**Calculated band gaps of crystals that contain oxygen**

For 13 crystals that contain oxygen, the band gaps were calculated with HSE06, using the unnamed plane-wave code. The results are given in the table below. The crystal structures had been relaxed with PBE before these calculations were run. The mean atomic mass in the table is not a result of the calculations. It follows directly from the formula.

```
crystal,structure,mean atomic mass (u),band gap (eV)
CsPH2O4,P2_1/m,28.7,6.78
Sc4Zr3O12,R-3,34.0,5.57
CaBe3O4,P-62c,16.4,5.37
ZrHfO4,R-3m,55.6,5.06
KCdCO3F,P-6m2,32.9,3.55
SnO2,P6_222,50.2,3.46
LiLaZrTiO6,P2/m,38.1,3.37
Ba2ScTaO6,P4/mmm,59.7,2.41
TaNbO4,Cmmm,56.3,0.00
Eu3CoO4,Pm-3m,72.4,0.00
Ba2VBiO6,P4/mmm,63.1,0.00
TiRuO4,Cmmm,35.5,0.00
Ba2TiRuO6,Fm-3m,52.0,0.00
```

Taking the 3 crystals that contain barium as one group, their mean band gap is 0.80 eV. The remaining crystals have a mean of 3.32 eV. The band gap and the mean atomic mass mostly move in opposite directions. A crystal with a larger band gap usually has a lower mean atomic mass. Comparing ZrHfO4 with TiRuO4 shows an exception. The band gap of ZrHfO4 is larger (5.06 eV against 0.00 eV), while its mean atomic mass is higher (55.6 u against 35.5 u). The same departure from the tendency is seen for Ba2ScTaO6 relative to Ba2TiRuO6. Ba2ScTaO6 has a larger band gap, 2.41 eV as opposed to 0.00 eV. Its mean atomic mass is nevertheless higher, at 59.7 u compared with 52.0 u for Ba2TiRuO6.